**Band gap, electron affinity and ionisation energy for a set of films with (0001) faces**

Listed below are 11 films with (0001) faces with their band gap, electron affinity and ionisation energy. These are calculated values, obtained with HSE06@PBE in GPAW 26.7.0. For the structures themselves, I relied on an earlier relaxation with PBE.

| crystal | crystal structure | film | band gap (eV) | electron affinity (eV) | ionisation energy (eV) |
|---|---|---|---|---|---|
| Si15Sb2N18(0001) | – | 7 Å, Sb at the surface | 2.2 | 3.46 | 5.71 |
| Si15As2N18(0001) | – | 7 Å, As at the surface | 1.9 | 3.96 | 5.86 |
| Rh2O3(0001) | R-3c | 9.3 Å | 1.6 | 4.37 | 6.02 |
| Si3N4(0001) | – | 7 Å, N at the surface | 3.3 | 3.41 | 6.67 |
| Ge3N4(0001) | – | 8 Å, N at the surface | 1.9 | 4.92 | 6.78 |
| MgGeO3(0001) | R-3 | 18.6 Å | 5.3 | 1.83 | 7.15 |
| MgSnO3(0001) | R-3 | 19.0 Å | 4.3 | 3.11 | 7.45 |
| Al2O3(0001) | R-3c | 13.1 Å | 6.4 | 1.40 | 7.84 |
| ZnSnO3(0001) | R-3 | 9.5 Å | 3.6 | 4.72 | 8.30 |
| SnO2(0001) | P3_121 | 10.6 Å | 3.3 | 5.58 | 8.88 |
| SiO2(0001) | P3_121 | 11.0 Å | 5.5 | 4.22 | 9.77 |

The band gap ranges from 1.6 eV for Rh2O3(0001) to 6.4 eV for Al2O3(0001). There is a general tendency for the ionisation energy to be higher where the band gap is larger. For MgGeO3(0001) and SnO2(0001) the tendency is reversed. The band gap is 5.3 eV for MgGeO3(0001) and 3.3 eV for SnO2(0001), while the ionisation energy is 7.15 eV and 8.88 eV, so that the ionisation energy of MgGeO3(0001) is lower despite its larger band gap. Taking separately the 7 crystals that contain oxygen, I find a mean band gap of 4.3 eV, compared with 2.3 eV for the other crystals.